The surface energy and mean nearest-neighbour distance of films with (11-20) faces

This table brings together 11 films with (11-20) faces and their surface energy and mean nearest-neighbour distance. The numbers come from SevenNet-l3i5 calculations run in SevenNet.

| crystal | crystal structure | film | surface energy (J/m²) | mean nearest-neighbour distance (Å) |
|---|---|---|---|---|
| Al2CO(11-20) | R3m | 8.1 Å | 1.32 | 1.88 |
| SiGe2C(11-20) | P3m1 | 3.6 Å | 0.77 | 2.04 |
| TiNbC(11-20) | P3m1 | 7.7 Å | 2.45 | 2.08 |
| CoNi2Si6(11-20) | P-3m1 | 5.7 Å | 1.37 | 2.31 |
| CoNiAs2(11-20) | P-3m1 | 7.2 Å | 0.98 | 2.34 |
| Fe3Co2Ni(11-20) | P-3m1 | 8.0 Å | 2.30 | 2.38 |
| Al3NiCu(11-20) | P3m1 | 8.1 Å | 1.33 | 2.44 |
| GaAs(11-20) | wurtzite | 12.2 Å | 0.49 | 2.46 |
| Ga2InAs3(11-20) | P3m1 | 4.2 Å | 0.40 | 2.46 |
| GaSb(11-20) | wurtzite | 8.6 Å | 0.39 | 2.64 |
| Ir(11-20) | hcp | 6.9 Å | 2.41 | 2.67 |

Looking down the surface energy column, the largest value belongs to TiNbC(11-20) (2.45 J/m²) and the smallest to GaSb(11-20) (0.39 J/m²). We looked for a connection between the mean nearest-neighbour distance and the surface energy in these data, but there is no clear one. The 3 crystals that contain gallium have a mean surface energy of 0.43 J/m². The others average 1.62 J/m².